### Density of states near the Fermi level, mean nearest-neighbour distance and surface energy for a set of films that contain zirconium

Below are 19 films that contain zirconium with their density of states near the Fermi level, mean nearest-neighbour distance and surface energy, all calculated with PBEsol using VASP 6.6.1.

<table>
<tr><th>crystal</th><th>crystal structure</th><th>film</th><th>DOS within 0.2 eV of the Fermi level (states/eV per atom)</th><th>mean nearest-neighbour distance (Å)</th><th>surface energy (J/m²)</th></tr>
<tr><td>ZrSi(001)</td><td>Pnma</td><td>5.3 Å</td><td>1.0</td><td>2.5543</td><td>2.49</td></tr>
<tr><td>Zr4CuAg(100)</td><td>C2/m</td><td>17.1 Å</td><td>1.1</td><td>2.8438</td><td>2.32</td></tr>
<tr><td>ZrN(001)</td><td>rock salt</td><td>18.2 Å</td><td>0.3</td><td>2.2430</td><td>1.57</td></tr>
<tr><td>Zr2Ir(101)</td><td>I4/mcm</td><td>6.4 Å</td><td>1.2</td><td>2.6534</td><td>2.00</td></tr>
<tr><td>ZrTaN2(010)</td><td>C2/m</td><td>7.6 Å</td><td>0.6</td><td>2.1162</td><td>2.67</td></tr>
<tr><td>ZrHfZn(110)</td><td>I4mm</td><td>4.5 Å</td><td>1.5</td><td>2.8195</td><td>1.85</td></tr>
<tr><td>ZrFe2Si2(100)</td><td>I4/mmm</td><td>7.6 Å</td><td>0.9</td><td>2.3438</td><td>2.88</td></tr>
<tr><td>ZrTi2(10-10)</td><td>P6/mmm</td><td>8.1 Å</td><td>1.7</td><td>2.7067</td><td>2.24</td></tr>
<tr><td>ZrTaC2(110)</td><td>P4/mmm</td><td>9.1 Å</td><td>0.2</td><td>2.1987</td><td>1.64</td></tr>
<tr><td>ZrTi2N3(001)</td><td>Immm</td><td>4.6 Å</td><td>0.5</td><td>2.1124</td><td>3.20</td></tr>
<tr><td>ZrVNi4(100)</td><td>C2/m</td><td>7.8 Å</td><td>1.0</td><td>2.4554</td><td>2.38</td></tr>
<tr><td>Zr2Pd(100)</td><td>I4/mmm</td><td>6.6 Å</td><td>1.0</td><td>2.7333</td><td>2.07</td></tr>
<tr><td>ZrPtSi2(010)</td><td>Pmc2_1</td><td>20.8 Å</td><td>0.6</td><td>2.5391</td><td>2.52</td></tr>
<tr><td>ZrNbCN(11-20)</td><td>R3m</td><td>6.4 Å</td><td>0.4</td><td>2.1052</td><td>3.05</td></tr>
<tr><td>LuZrHf2(11-20)</td><td>P-6m2</td><td>6.4 Å</td><td>1.2</td><td>3.0080</td><td>1.72</td></tr>
<tr><td>Zr2N(100)</td><td>rutile</td><td>13.4 Å</td><td>0.8</td><td>2.2286</td><td>2.62</td></tr>
<tr><td>ZrCo2Si2(100)</td><td>I4/mmm</td><td>7.4 Å</td><td>1.0</td><td>2.3220</td><td>2.88</td></tr>
<tr><td>ZrTiSi4(110)</td><td>C2/m</td><td>3.5 Å</td><td>0.9</td><td>2.4345</td><td>2.14</td></tr>
<tr><td>ZrTe(010)</td><td>Pnma</td><td>5.6 Å</td><td>0.9</td><td>2.8063</td><td>1.12</td></tr>
</table>

- The largest mean nearest-neighbour distance belongs to LuZrHf2(11-20), at 3.0080 Å, and the smallest mean nearest-neighbour distance to ZrNbCN(11-20), at 2.1052 Å.
- Where the mean nearest-neighbour distance is larger, the density of states near the Fermi level tends to be higher as well.
- Zr4CuAg(100) and ZrTi2(10-10) go against it. Although the mean nearest-neighbour distance of Zr4CuAg(100) (2.8438 Å) is larger than that of ZrTi2(10-10) (2.7067 Å), its density of states near the Fermi level (1.1 states/eV per atom) is lower than the 1.7 states/eV per atom of ZrTi2(10-10).
- A near-equal mean nearest-neighbour distance (2.7067 Å against 2.7333 Å) does not give ZrTi2(10-10) and Zr2Pd(100) a similar density of states near the Fermi level. It is 1.7 states/eV per atom for ZrTi2(10-10) and 1.0 states/eV per atom for Zr2Pd(100).